For 8 point defects in crystals that contain carbon, the maximum gap near the Fermi level, change in volume per atom and distance to the site's neighbours were calculated with PBEsol using the unnamed plane-wave code. The results are tabulated below.

```
crystal  crystal structure                                                                defect  max. gap near the Fermi level (eV)  change in volume (%)  mean distance to neighbours (Å)
CdCN2                 R-3m                                             B-doped, cell of 64 atoms                                2.24                  −0.1                            1.343
C                  diamond                                                               1.85% N                                3.11                   0.3                            1.589
SiC                    R3m                                             V-doped, cell of 70 atoms                                1.38                   0.4                            1.954
GeC                   P3m1                                             B-doped, cell of 40 atoms                                1.47                   0.8                            2.007
Si4SnC5                 Cm                                            Sb-doped, cell of 50 atoms                                0.95                  −0.1                            2.102
HfSiC2              P6_3mc  Sb-doped, +0.8% biaxial strain in the (0001) plane, cell of 32 atoms                                0.79                   1.7                            2.158
ZnCN2                I-42d                                            Cd-doped, cell of 48 atoms                                3.30                   2.0                            2.194
Mg2C          antifluorite                                                              6.25% Se                                0.28                   4.6                            2.427
```

A larger distance to the site's neighbours tended to go with a larger change in volume per atom. Against this, Sb-doped Si4SnC5 had a larger distance to the site's neighbours than V-doped SiC (2.102 Å and 1.954 Å), while its change in volume per atom was smaller (−0.1 % and 0.4 %).